VASP was used to calculate density of states near the Fermi level and maximum atomic spin moment at the PBE level for 20 crystals that contain oxygen, and the table reports the values obtained. Mean atomic mass is listed for reference. It is determined by the formula and not by the calculations.

\begin{tabular}{lrrr}
\hline
crystal & DOS within 0.2 eV of the Fermi level (states/eV per atom) & max. spin moment of an atom (μB) & mean atomic mass (u) \\
\hline
MgTi2O4 (I4/mmm) & 0.399 & 0.91 & 26.3 \\
Sc2MnFeO6 (Fm-3m) & 0.468 & 2.84 & 29.7 \\
MnFeO3 (R-3) & 0.379 & 3.55 & 31.8 \\
FeNiO3 (R-3) & 0.619 & 1.30 & 32.5 \\
Na2CoRuO4 (C2/m) & 0.582 & 2.63 & 33.7 \\
NbVO4 (P-4m2) & 0.237 & 1.73 & 34.6 \\
NiO (P4\_2/mnm) & 0.921 & 1.43 & 37.3 \\
Y2TiCoO6 (P4/mmm) & 0.172 & 0.67 & 38.1 \\
Y2MnFeO6 (P4/mmm) & 0.300 & 3.01 & 38.5 \\
SrMn2O3 (Cmmm) & 0.385 & 3.47 & 40.9 \\
CuSnO3 (R-3) & 0.868 & 0.57 & 46.1 \\
CaLa2MoO6 (R-3) & 0.508 & 1.52 & 51.0 \\
Ba2TiRuO6 (Fm-3m) & 0.246 & 1.35 & 52.0 \\
ZnCuSn2O4 (P4mm) & 0.425 & 0.12 & 53.8 \\
HfTiTaO6 (Imm2) & 0.555 & 0.80 & 55.9 \\
BaCoSO (Cmcm) & 0.473 & 2.34 & 61.1 \\
VPbO3 (cubic perovskite) & 0.388 & 0.54 & 61.2 \\
LuNiAg2O4 (C2/m) & 0.207 & 0.75 & 64.2 \\
BaSrDyTaO6 (F-43m) & 0.748 & 4.82 & 66.4 \\
Fe2SeI2O (P4mm) & 0.912 & 2.32 & 76.7 \\
\hline
\end{tabular}

Of all entries, NiO has the highest density of states near the Fermi level, 0.921 states/eV per atom, and Y2TiCoO6 the lowest, 0.172 states/eV per atom. In this set of crystals, mean atomic mass shows no clear dependence on density of states near the Fermi level. A close match in density of states near the Fermi level between SrMn2O3 and VPbO3 (0.385 states/eV per atom, 0.388 states/eV per atom) is accompanied by a clear difference in mean atomic mass (40.9 u, 61.2 u).